### Band gaps of crystals that contain selenium

This entry covers 6 crystals that contain selenium. Their band gaps were calculated with r2SCAN+D4, using VASP. The crystal structures had been relaxed with HSE06+D3 before these calculations. The column of mean atomic mass comes from the formula, not from the calculations.

| crystal | mean atomic mass (u) | band gap (eV) |
|---|---|---|
| Ga2Se5 (C2/m) | 76 | 1.5 |
| SbSe2 (C2/m) | 93 | 0.9 |
| Bi2Te2Se (R-3m) | 150 | 0.5 |
| Sb2Se3 (Pnma) | 96 | 1.1 |
| Bi4As2Se3 (P-3m1) | 136 | 0.6 |
| H4SeCN2 (P-42_1m) | 15 | 3.7 |

The mean atomic mass tends to fall as the band gap rises. Some crystals do not follow this. Sb2Se3 has a larger band gap than SbSe2, at 1.1 eV against 0.9 eV. Yet its mean atomic mass is higher, at 96 u against 93 u. H4SeCN2 has the largest band gap in the table, at 3.7 eV. Bi2Te2Se has the smallest, at 0.5 eV.